# Maximum gap near the Fermi level and distance to the site's neighbours for a set of point defects in crystals that contain oxygen

The unnamed code was used to compute the maximum gap near the Fermi level and distance to the site's neighbours of 6 point defects in crystals that contain oxygen with r2SCAN+rVV10. The table collects the results.

<table>
<tr><th>crystal</th><th>crystal structure</th><th>defect</th><th>max. gap near the Fermi level (eV)</th><th>mean distance to neighbours (Å)</th></tr>
<tr><td>Sn3O4</td><td>P2_1/c</td><td>Ga-doped, cell of 28 atoms</td><td>0.7</td><td>1.8951</td></tr>
<tr><td>MgZn2O3</td><td>P3m1</td><td>Li-doped, cell of 48 atoms</td><td>1.9</td><td>1.9783</td></tr>
<tr><td>Mg2ZnSn5O8</td><td>Pmm2</td><td>Li-doped, cell of 32 atoms</td><td>1.2</td><td>2.0102</td></tr>
<tr><td>TiO2</td><td>P4_2/mnm</td><td>Sn-doped, cell of 24 atoms</td><td>2.3</td><td>2.0408</td></tr>
<tr><td>Mg3Sn5O8</td><td>P4mm</td><td>Ge-doped, cell of 32 atoms</td><td>1.3</td><td>2.0891</td></tr>
<tr><td>CaCdC2O6</td><td>R-3</td><td>Lu-doped, cell of 40 atoms</td><td>3.9</td><td>2.2253</td></tr>
</table>

At the top for distance to the site's neighbours stands Lu-doped CaCdC2O6, with 2.2253 Å. At the bottom stands Ga-doped Sn3O4, with 1.8951 Å. Crystals with a larger distance to the site's neighbours mostly have a larger maximum gap near the Fermi level as well. The rule is not strict, though. Li-doped Mg2ZnSn5O8 and Li-doped MgZn2O3 go against the trend. The distance to the site's neighbours is 2.0102 Å for Li-doped Mg2ZnSn5O8 and 1.9783 Å for Li-doped MgZn2O3. But the maximum gap near the Fermi level is 1.2 eV for Li-doped Mg2ZnSn5O8 and 1.9 eV for Li-doped MgZn2O3, so it is smaller for Li-doped Mg2ZnSn5O8.